For 7 crystals of two elements, the transverse speed of sound, maximum atomic spin moment and Young's modulus were calculated at the PBE level using the unnamed plane-wave code. The results are collected in the following table.

| crystal | structure | transverse speed of sound (km/s) | max. spin moment of an atom (μB) | Young's modulus (GPa) |
|---|---|---|---|---|
| NiAg | P4/mmm | 2.1 | 0.3 | 120 |
| CaNi5 | P6/mmm | 3.1 | 0.5 | 167 |
| TiCo | CsCl type | 3.2 | 1.0 | 183 |
| MoTe2 | Pa-3 | 2.3 | 1.7 | 104 |
| CoO | R-3m | 3.3 | 2.3 | 193 |
| Mn4P | Pm-3m | 2.5 | 4.1 | 86 |
| EuO | rock salt | 2.7 | 6.6 | 156 |

Reading down the transverse speed of sound column, the highest value is that of CoO, 3.3 km/s, and the lowest value is that of NiAg, 2.1 km/s. A higher transverse speed of sound mostly goes with a higher Young's modulus in this table. The trend does not hold for every pair. Mn4P has the higher transverse speed of sound (2.5 km/s against 2.1 km/s), yet its Young's modulus is lower than that of NiAg (86 GPa against 120 GPa).